## Data set: effective hole mass, band gap and density of crystals that contain aluminium

This data set contains 18 crystals that contain aluminium. For each, CP2K with LDA provides the calculated effective hole mass, band gap and density.

| crystal | hole mass (mₑ) | band gap (eV) | density (g/cm³) |
|---|---|---|---|
| AlBi3O6 (R3) | 1.54 | 2.11 | 8.99 |
| ZrAl2O5 (Cmcm) | 1.11 | 4.74 | 4.32 |
| ScAlO3 (R3m) | 1.05 | 2.62 | 3.71 |
| AlGaB2N4 (Pmm2) | 0.92 | 2.21 | 3.86 |
| Al2GaB3N6 (Amm2) | 0.89 | 1.83 | 3.01 |
| AlBN2 (Pca2_1) | 0.67 | 4.49 | 3.57 |
| ScAlO3 (cubic perovskite) | 0.63 | 1.44 | 4.41 |
| ScAlN2 (R-3m) | 0.49 | 0.59 | 4.38 |
| ScAl6Ga3In2P12 (P1) | 0.43 | 1.45 | 3.34 |
| Al4AsP3 (P3m1) | 0.37 | 1.60 | 2.78 |
| AlGa4In3N8 (Pm) | 0.36 | 0.86 | 6.31 |
| Al4AsP3 (I-42m) | 0.32 | 1.34 | 2.79 |
| Al4AsP3 (P-43m) | 0.31 | 1.22 | 2.78 |
| Al6Sb3As2P (Pm) | 0.30 | 0.65 | 3.96 |
| AlGa5P6 (P31m) | 0.27 | 1.36 | 3.93 |
| Al4SbAs3 (P3m1) | 0.27 | 0.68 | 3.97 |
| AlAs (zinc blende) | 0.24 | 1.52 | 3.79 |
| AlIn2N3 (I-4m2) | 0.22 | 0.61 | 6.17 |

A larger band gap generally goes with a larger effective hole mass in this table. AlAs breaks the pattern relative to ScAlN2. Its band gap is larger (1.52 eV against 0.59 eV), while its effective hole mass is smaller (0.24 mₑ against 0.49 mₑ).

At 4.74 eV, the band gap of ZrAl2O5 is the largest in the table. ScAlN2 sits at the other end with 0.59 eV. Averaged over the 3 crystals that contain boron, the band gap comes to 2.84 eV. The other crystals give a mean of 1.52 eV.

Band gaps calculated with LDA usually come out smaller than measured ones. As a rule, LDA slightly underestimates volumes, so the densities it gives are slightly too high.